Calculations with PBEsol in the unnamed plane-wave code supplied the band gap, density of states near the Fermi level and surface energy shown below for 8 films with (11-20) faces.

| crystal | crystal structure | film | band gap (eV) | DOS within 0.2 eV of the Fermi level (states/eV per atom) | surface energy (J/m²) |
|---|---|---|---|---|---|
| TiV3Al2C2(11-20) | P3m1 | 5.8 Å | 0.0 | 0.69 | 3.001 |
| WMoC(11-20) | P3m1 | 6.1 Å | 0.0 | 0.81 | 3.518 |
| TiNbC(11-20) | P3m1 | 7.6 Å | 0.0 | 0.82 | 3.026 |
| GaInP2(11-20) | R-3m | 3.7 Å | 0.0 | 0.30 | 0.559 |
| Si3C(11-20) | R3m | 10.2 Å | 0.0 | 0.31 | 0.974 |
| Hf2AsP(11-20) | P6_3/mmc | 9.2 Å | 0.0 | 0.47 | 1.948 |
| HfWN2(11-20) | P-6m2 | 5.8 Å | 0.0 | 0.65 | 2.707 |
| CuAuSn2(11-20) | P312 | 7.3 Å | 0.0 | 0.50 | 0.841 |

At one end of the range stands WMoC(11-20), with a surface energy of 3.518 J/m². At the other stands GaInP2(11-20), with 0.559 J/m². As a rule, though not without exceptions, the crystals whose surface energy is higher also have the higher density of states near the Fermi level. Compared with TiNbC(11-20), WMoC(11-20) has the higher surface energy (3.518 J/m² against 3.026 J/m²) and yet the lower density of states near the Fermi level (0.81 states/eV per atom against 0.82 states/eV per atom). Splitting the table gives a mean surface energy of 2.630 J/m² for the 4 crystals that contain carbon and of 1.514 J/m² for all others.